### Computed longitudinal speed of sound, density of states near the Fermi level and shear modulus across crystals that contain bismuth

Using VASP 6.6.1 with PBEsol, we calculated the longitudinal speed of sound, density of states near the Fermi level and shear modulus of 12 crystals that contain bismuth. The results are tabulated here.

```
crystal      structure  longitudinal speed of sound (km/s)  DOS within 0.2 eV of the Fermi level (states/eV per atom)  shear modulus (GPa)
B4BiP3            Amm2                               7.386                                                       0.03                113.5
InNi3Bi          P-6m2                               4.243                                                       0.62                 44.0
RuBi2             Pnnm                               3.894                                                       0.25                 59.1
Bi2TeO2         I4/mmm                               3.697                                                       0.04                 38.6
Mg3Bi       Cu3Au type                               3.586                                                       0.38                 15.0
ZnPd2Bi        Heusler                               3.458                                                       0.28                 10.7
CaAuBi    half-Heusler                               3.251                                                       0.12                 28.5
Au2Bi      cubic Laves                               3.178                                                       0.22                 28.7
AlIn2Bi3          P3m1                               2.946                                                       0.07                 16.0
SrCd2Bi2         P-3m1                               2.644                                                       0.06                 12.1
CsBi            P4/mmm                               2.629                                                       0.43                 19.9
CaPbBi2         P4/mmm                               2.577                                                       0.60                 11.0
```

The highest longitudinal speed of sound in the table belongs to B4BiP3 (7.386 km/s), the lowest to CaPbBi2 (2.577 km/s). Crystals with a higher shear modulus tend to have a higher longitudinal speed of sound as well. An exception is CsBi, whose shear modulus of 19.9 GPa exceeds that of ZnPd2Bi (10.7 GPa), yet whose longitudinal speed of sound (2.629 km/s) is lower than that of ZnPd2Bi (3.458 km/s). A further exception is Au2Bi: its shear modulus of 28.7 GPa is higher than the 15.0 GPa of Mg3Bi, yet its longitudinal speed of sound of 3.178 km/s is lower than that of Mg3Bi (3.586 km/s).